**Crystals that contain oxygen: minimum optical phonon frequencies**

This table gives 15 crystals that contain oxygen with their minimum optical phonon frequencies, calculated in SIESTA 5.4.2 with LDA. The mean atomic mass column comes from the formula, not from the calculations.

| crystal | structure | mean atomic mass (u) | min. optical phonon at Γ (cm⁻¹) |
|---|---|---|---|
| BaSiSO6 | F-43m | 32.61 | -349 |
| Zn6WO8 | Fm-3m | 46.94 | 64 |
| Na2O | rutile | 20.66 | 58 |
| BaBiClO2 | Cmcm | 82.75 | 77 |
| ZrSO | P4/nmm | 46.43 | 175 |
| ZrHf3O8 | P-42m | 62.89 | 99 |
| BaSrW2O8 | I-4 | 60.05 | 58 |
| Ag2O | Pn-3m | 77.25 | 31 |
| MgO | P4/nmm | 20.15 | -153 |
| W2MoO9 | Cmmm | 50.64 | -337 |
| Al2O3 | R-3c | 20.39 | 308 |
| Li2O | Pn-3m | 9.96 | -123 |
| SnO2 | P4_2/mnm | 50.24 | 84 |
| HfO2 | P4_2/nmc | 70.16 | 104 |
| AgNbO3 | cubic perovskite | 49.75 | -149 |

Between minimum optical phonon frequency and mean atomic mass the table shows no evident link. Minimum optical phonon frequency is highest for Al2O3 (308 cm⁻¹) and lowest for BaSiSO6 (-349 cm⁻¹). Imaginary frequencies are written as negative values here. Any such value means the structure is not stable in this form.